For 9 crystals of space group I4/mmm that contain oxygen, the band gap and formation energy listed here were obtained from calculations with LAK, carried out in VASP.

| crystal | band gap (eV) | formation energy (eV/atom) |
|---|---|---|
| Ba3Sc2O5F2 | 4.2 | −3.715 |
| Ba3In2O5F2 | 2.5 | −2.892 |
| ZrPb2O4 | 2.4 | −2.307 |
| In2TeO2 | 0.0 | −1.147 |
| Ba2ZrO4 | 3.8 | −3.443 |
| Ca2ZrO4 | 3.8 | −3.372 |
| Ba3Y2O5F2 | 3.9 | −3.645 |
| NaAgO | 1.5 | −1.043 |
| Sc2TeO2 | 0.3 | −2.947 |

The values of band gap lie between 0.0 eV, found for In2TeO2, and 4.2 eV, found for Ba3Sc2O5F2. The formation energy generally decreases as the band gap increases. Where the band gap is larger, the formation energy is for the most part lower. Compare ZrPb2O4 and Sc2TeO2: the band gap is larger for ZrPb2O4 (2.4 eV against 0.3 eV), whereas the formation energy of ZrPb2O4 is higher (−2.307 eV/atom against −2.947 eV/atom). This does not follow the tendency.